## Films that contain tin: work function and density of states near the Fermi level

This entry records work function and density of states near the Fermi level for 6 films that contain tin. None of the values are measured: each comes from a PBEsol calculation in CP2K 2026.2. Before these calculations, all structures were relaxed with PBE.

```
crystal           crystal structure                    film  work function (eV)  DOS within 0.2 eV of the Fermi level (states/eV per atom)
WSiSn(0001)                       –  9 Å, Sn at the surface                 3.8                                                      0.704
CuAg2Sn(100)                 Pmn2_1                   7.1 Å                 4.6                                                      0.322
ZnPtSn2(10-10)                P-3m1                   7.6 Å                 4.2                                                      0.610
CuAuSn2(11-20)                P-3m1                   6.5 Å                 4.4                                                      0.576
W5Si5Ge3Sn2(100)                  –  8 Å, Sn at the surface                 4.6                                                      0.545
ZrSnTe(100)                  P4/nmm                  10.3 Å                 4.3                                                      0.450
```

Where the density of states near the Fermi level is higher, the work function is mostly smaller, though not in every case. CuAuSn2(11-20) goes against this: its density of states near the Fermi level is higher than that of ZrSnTe(100) (0.576 states/eV per atom against 0.450 states/eV per atom), yet its work function is larger (4.4 eV against 4.3 eV).